Table: band gaps of crystals of space group P4mm that contain selenium

For 9 crystals of space group P4mm that contain selenium, the band gaps were calculated with HSE06 using VASP 6.6.1, and the results are collected in the table below. Before these calculations, all structures were relaxed using r2SCAN. Note the mean atomic mass column: it comes straight from the formula rather than from the calculations.

| crystal | mean atomic mass (u) | band gap (eV) |
|---|---|---|
| Hg3Pb3Se4S2 | 133.6 | 0.0 |
| ZnPbSe2 | 107.6 | 0.0 |
| LaAg2BiSe2O2 | 94.2 | 1.1 |
| Sr2Au2SeSF2 | 89.8 | 1.3 |
| Rb2Cu2TeSe | 84.1 | 1.4 |
| K2Cu2TeSe | 68.6 | 1.5 |
| Na2Cu2TeSe | 63.3 | 1.3 |
| Li2Cu2TeSe | 57.9 | 1.8 |
| Sr2Li2SeSF2 | 42.3 | 4.3 |

The band gap does not change in one direction along the series Li2Cu2TeSe 1.8 eV, Na2Cu2TeSe 1.3 eV, K2Cu2TeSe 1.5 eV, Rb2Cu2TeSe 1.4 eV, even though only one element is replaced down its group. There is a general tendency for the mean atomic mass to fall as the band gap rises: a larger band gap mostly goes with a lower mean atomic mass. Compare Rb2Cu2TeSe with Na2Cu2TeSe: Rb2Cu2TeSe has the larger band gap (1.4 eV against 1.3 eV) but the higher mean atomic mass (84.1 u against 63.3 u).